Table of volume per atom, formation energy and net spin moment per atom: crystals of space group R-3m

For 11 crystals of space group R-3m, the volume per atom, formation energy and net spin moment per atom were calculated with PBE using VASP, and the table gives the results. No calculation enters the mean atomic mass, which the formula alone fixes. Slightly large volumes are usual with PBE, and the densities are correspondingly slightly too low.

<table>
<tr><th>crystal</th><th>volume per atom (Å³)</th><th>formation energy (eV/atom)</th><th>mean atomic mass (u)</th><th>net moment per atom (μB)</th></tr>
<tr><td>Mg4MnO5</td><td>9.9</td><td>-2.43</td><td>23.22</td><td>0.50</td></tr>
<tr><td>Li2NbCr3O8</td><td>10.7</td><td>-2.22</td><td>27.91</td><td>0.64</td></tr>
<tr><td>Mn4Co9Ru2Si5</td><td>11.5</td><td>-0.38</td><td>54.64</td><td>1.09</td></tr>
<tr><td>LiFe6Si4</td><td>11.9</td><td>-0.37</td><td>41.30</td><td>0.00</td></tr>
<tr><td>Ti3Cr2Fe2B3</td><td>12.2</td><td>0.12</td><td>39.17</td><td>0.00</td></tr>
<tr><td>FeCo6Mo6</td><td>12.7</td><td>-0.04</td><td>75.78</td><td>0.00</td></tr>
<tr><td>Fe2Ni13Mo11</td><td>12.8</td><td>-0.01</td><td>74.24</td><td>0.18</td></tr>
<tr><td>La2V6Co11</td><td>13.7</td><td>-0.01</td><td>64.83</td><td>0.33</td></tr>
<tr><td>Y3Co2Ni7</td><td>14.4</td><td>-0.34</td><td>66.29</td><td>0.32</td></tr>
<tr><td>TiAl2Co</td><td>14.6</td><td>-0.18</td><td>40.19</td><td>0.21</td></tr>
<tr><td>Cr3AlCd2S8</td><td>19.7</td><td>-0.77</td><td>47.45</td><td>0.64</td></tr>
</table>

At 0.12 eV/atom, the formation energy of Ti3Cr2Fe2B3 is the highest in the set, and at -2.43 eV/atom, that of Mg4MnO5 is the lowest. In most pairs, the crystal with the higher formation energy has the smaller net spin moment per atom. Compare La2V6Co11 with LiFe6Si4: the formation energy is -0.01 eV/atom against -0.37 eV/atom, while the net spin moment per atom is 0.33 μB against 0.00 μB, so La2V6Co11 has the larger net spin moment per atom despite the higher formation energy.